## A table of calculated formation energy, volume per atom and density for crystals of space group Cm

Calculations with PET-MAD-S 1.6 in UPET gave the formation energy, volume per atom and density for 15 crystals of space group Cm, which are tabulated below.

| crystal | formation energy (eV/atom) | volume per atom (Å³) | density (g/cm³) |
|---|---|---|---|
| ScAl3N4 | -1.6413 | 11.369 | 3.32 |
| Ta2Nb3N5 | -1.3699 | 10.847 | 10.88 |
| Sr2Pb2Bi2AsCl3 | -1.2400 | 31.936 | 6.18 |
| ScB3N4 | -1.1058 | 8.545 | 3.24 |
| Mg2Cd2TeSe3 | -1.0336 | 29.140 | 4.54 |
| Zn6Se5S | -0.8884 | 22.243 | 5.10 |
| Al3In2BN6 | -0.7860 | 11.159 | 5.03 |
| AlGa2InAs4 | -0.4405 | 24.221 | 4.98 |
| Al2GaSb3 | -0.2502 | 29.350 | 4.61 |
| Al3Ga3Bi2Sb3As | -0.2010 | 28.930 | 5.49 |
| ZrCu | -0.1499 | 17.449 | 7.36 |
| TaNbMo3 | -0.1026 | 16.598 | 11.24 |
| In4AsN3 | -0.0020 | 18.302 | 6.54 |
| Ga4B2Sb3N3 | 0.0553 | 16.985 | 5.77 |
| Si5C7 | 0.4190 | 10.577 | 2.94 |

Within this set of crystals, the density showed no clear dependence on the volume per atom. Density is given by the mean atomic mass divided by the volume per atom. When the mass is in u and the volume in Å³, multiplication by 1.6605 yields the density in g/cm³. A mean volume per atom of 12.868 Å³ was found for the 6 crystals that contain nitrogen, and one of 23.383 Å³ for the rest. The volume per atom ranged from 8.545 Å³ for ScB3N4 to 31.936 Å³ for Sr2Pb2Bi2AsCl3.